Calculated maximum shift of a host atom, outward shift of the neighbours and defect formation energy for oxygen vacancies in crystals that contain oxygen

The maximum shift of a host atom, outward shift of the neighbours and defect formation energy given here for 18 oxygen vacancies in crystals that contain oxygen are results of MACE-MPA-0 calculations carried out with MACE.

```
crystal	crystal structure	defect	max. shift of a host atom (Å)	mean outward shift of neighbours (Å)	defect formation energy (eV)
SrCaAl2O6	P4/mmm	O vacancy (site 1 of 2), cell of 29 atoms	0.23	0.1	-0.05
MgO	rock salt	O vacancy, cell of 31 atoms	0.01	0.0	1.86
Ba2CuTeO2	P4/mmm	O vacancy, cell of 23 atoms	0.25	0.0	2.65
TiSnPb2O6	Pmm2	O vacancy (site 4 of 5), cell of 29 atoms	0.51	-0.1	3.15
CsRbOs4O12	F-43m	O vacancy (site 2 of 2), cell of 35 atoms	0.39	0.1	3.21
Zn4CdO5	Cm	O vacancy (site 3 of 5), cell of 29 atoms	0.39	-0.2	3.27
SiGe2SnO8	P1	O vacancy (site 2 of 8), cell of 35 atoms	1.03	-0.2	3.67
Ba2LaCu3O6	P4/mmm	O vacancy (5-fold site), cell of 23 atoms	0.18	-0.2	4.13
AlInCu2O4	R-3m	O vacancy (next to 1 Cu), cell of 31 atoms	0.35	-0.4	4.34
GeSn3O8	Cmmm	O vacancy (site 1 of 3), cell of 47 atoms	0.06	0.0	4.37
Zn5CdO6	R3	O vacancy (site 3 of 4), cell of 23 atoms	0.30	-0.2	4.42
HfSi2GeO8	Pmm2	O vacancy (site 4 of 8), cell of 23 atoms	0.37	0.1	4.63
MgGeO3	R32	O vacancy (next to 2 Ge and 2 Mg), cell of 39 atoms	0.17	0.2	4.72
NaInO2	R-3m	O vacancy, cell of 27 atoms	0.12	0.0	4.87
BaTiO3	Amm2	O vacancy (next to 1 Ti), −1.6% biaxial strain in the (001) plane, cell of 29 atoms	0.31	0.3	5.01
Sr2ZrTiO6	I4/m	O vacancy (6-fold site), cell of 29 atoms	0.12	0.1	5.65
HfO2	Pca2_1	O vacancy (4-fold site), cell of 23 atoms	0.13	0.0	6.40
MgAlGaO4	Imma	O vacancy (next to 2 Al, 1 Ga and 1 Mg), cell of 27 atoms	0.69	0.0	6.57
```

The highest defect formation energy in the table is found for the O vacancy in MgAlGaO4 (6.57 eV), the lowest for the O vacancy in SrCaAl2O6 (−0.05 eV). Sorting by the outward shift of the neighbours does not bring the defect formation energy into any recognisable order.